# Lattice parameter a and elastic constant C44 of crystals with the zinc-blende structure

For 8 crystals with the zinc-blende structure, the lattice parameter a and elastic constant C44 were calculated at the SevenNet-l3i5 level using SevenNet. The results are collected in the following table.

```
crystal  a (Å)  C44 (GPa)
AlN       4.40      170.8
ZnO       4.63       63.4
HfC       5.04       54.8
TaC       4.84       51.3
SiGe      5.59       45.5
ZnS       5.45       42.0
AlSb      6.24       20.2
CdSe      6.21       19.6
```

The elastic constant C44 and the lattice parameter a tend to run in opposite directions: where the elastic constant C44 is higher, the lattice parameter a is usually smaller. The trend does not hold for every pair. HfC has the higher elastic constant C44 (54.8 GPa against 51.3 GPa), yet its lattice parameter a is larger than that of TaC (5.04 Å against 4.84 Å). The lattice parameter a ranges from 4.40 Å for AlN to 6.24 Å for AlSb.